## Densities of states near the Fermi level for a set of crystals that contain carbon

For 11 crystals that contain carbon, we calculated densities of states near the Fermi level with PBE, using FLEUR. The results are given in the following table. Unlike the other columns, the mean atomic mass is taken from the formula and not from the calculations.

```
crystal    structure  DOS within 0.2 eV of the Fermi level (states/eV per atom)  mean atomic mass (u)
Ta4NbC5       I4/mmm                                                        0.3                    88
Zr3TaC4         R-3m                                                        0.2                    63
Nb2C       CdI2 type                                                        0.5                    66
TiTaCN           R3m                                                        0.3                    64
Ta3C2            R3m                                                        0.4                   113
HfMo2SiC2       P3m1                                                        0.8                    70
TiNbC           P3m1                                                        1.0                    51
Mn6Co2CN      P4/mmm                                                        0.9                    47
Hf2TaVC2          Cm                                                        0.7                   102
SiC               Cm                                                        0.1                    20
TaCrC2         P-6m2                                                        0.7                    64
```

Comparing the density of states near the Fermi level with the mean atomic mass across the table reveals no consistent pattern. Of all entries, SiC shows the lowest density of states near the Fermi level, 0.1 states/eV per atom, and TiNbC the highest, 1.0 states/eV per atom.